### Table of volume per atom, density and formation energy for crystals of space group P3m1

The following table holds results for 9 crystals of space group P3m1, namely their volume per atom, density and formation energy. These were computed with MACE-MPA-0+D3(BJ) in MACE. The mean atomic mass in the table is not a result of the calculations. It follows directly from the chemical formula.

\begin{tabular}{lrrrr}
\hline
crystal & volume per atom (Å³) & mean atomic mass (u) & density (g/cm³) & formation energy (eV/atom) \\
\hline
La5LuO9 & 15.496 & 68 & 7.2 & -3.6806 \\
AlAgTe2 & 26.339 & 98 & 6.1 & -0.1919 \\
Ag4I3Cl & 29.602 & 106 & 5.9 & -0.4370 \\
In2TeSe & 32.495 & 109 & 5.6 & -0.3713 \\
In8Te2Se3S3 & 30.256 & 94 & 5.2 & -0.4599 \\
Ga8Se5S3 & 23.709 & 66 & 4.6 & -0.6407 \\
Zn5SnS6 & 21.055 & 53 & 4.2 & -0.7578 \\
MgCdS2 & 23.751 & 50 & 3.5 & -1.0912 \\
Al3P2N & 16.669 & 26 & 2.6 & -0.6447 \\
\hline
\end{tabular}

In this table, a higher formation energy mostly goes along with a larger volume per atom. This does not hold for AlAgTe2 and In8Te2Se3S3. Although AlAgTe2 has the higher formation energy of the two (-0.1919 eV/atom against -0.4599 eV/atom), its volume per atom is smaller, at 26.339 Å³ against 30.256 Å³. Compare Ga8Se5S3 and Al3P2N: the formation energy is nearly equal (-0.6407 eV/atom and -0.6447 eV/atom), yet the volume per atom differs clearly (23.709 Å³ and 16.669 Å³).